For 15 elemental crystals we calculated the density and volume per atom with PBE, running the unnamed code, and the results are summarised below.

| crystal | structure | density (g/cm³) | volume per atom (Å³) |
|---|---|---|---|
| C | Pnnn | 3.55 | 5.6 |
| C | P23 | 2.71 | 7.4 |
| Pd | P-3m1 | 11.52 | 15.3 |
| Al | P-6m2 | 2.70 | 16.6 |
| Os | Pm-3m | 18.89 | 16.7 |
| P | P4_2/mnm | 2.84 | 18.1 |
| As | bcc | 6.52 | 19.1 |
| Li | Fmmm | 0.57 | 20.3 |
| P | Cccm | 2.26 | 22.7 |
| As | Cmm2 | 4.90 | 25.4 |
| Ce | fcc | 8.79 | 26.8 |
| Sn | Fmmm | 7.20 | 27.4 |
| Sn | I4/mmm | 7.09 | 27.8 |
| Sn | R-3m | 7.07 | 27.9 |
| Rb | Fddd | 1.57 | 90.4 |

Across these crystals, the volume per atom shows no clear trend with the density. For reference, density equals mean atomic mass divided by volume per atom, and the factor 1.6605 turns u/Å³ into g/cm³. Of these crystals, Rb has the largest volume per atom, at 90.4 Å³, whilst C (Pnnn) has the smallest volume per atom, at 5.6 Å³.